Values: band gaps of 12 crystals of space group I-42m, obtained from r2SCAN+rVV10 calculations run in VASP. The crystal structures were relaxed beforehand with r2SCAN. No calculation is needed for the mean atomic mass: the formula gives it.

| crystal | mean atomic mass (u) | band gap (eV) |
|---|---|---|
| Mg2ZnHgTe4 | 103.1 | 1.419 |
| LaAl2BiO6 | 49.8 | 2.981 |
| Cu2GeO4 | 37.7 | 0.000 |
| ZrHf2SnO8 | 57.9 | 4.436 |
| SrNb2PbO6 | 57.7 | 0.000 |
| SrCaZr2O6 | 40.6 | 4.309 |
| CaLi2SiO4 | 18.3 | 6.162 |
| HfSn3O8 | 55.2 | 2.468 |
| Mg2ZnHgS4 | 55.4 | 2.146 |
| SrCaTi2O6 | 31.9 | 2.581 |
| Cu2SnO4 | 44.3 | 0.000 |
| Cu2SiO4 | 31.3 | 0.459 |

- In this table, mean atomic mass and band gap show no clear relation.
- ZrHf2SnO8 and SrNb2PbO6 have nearly the same mean atomic mass (57.9 u, 57.7 u) but clearly different band gaps (4.436 eV, 0.000 eV).
- The 3 crystals that contain calcium have a mean band gap of 4.351 eV, the others one of 1.545 eV.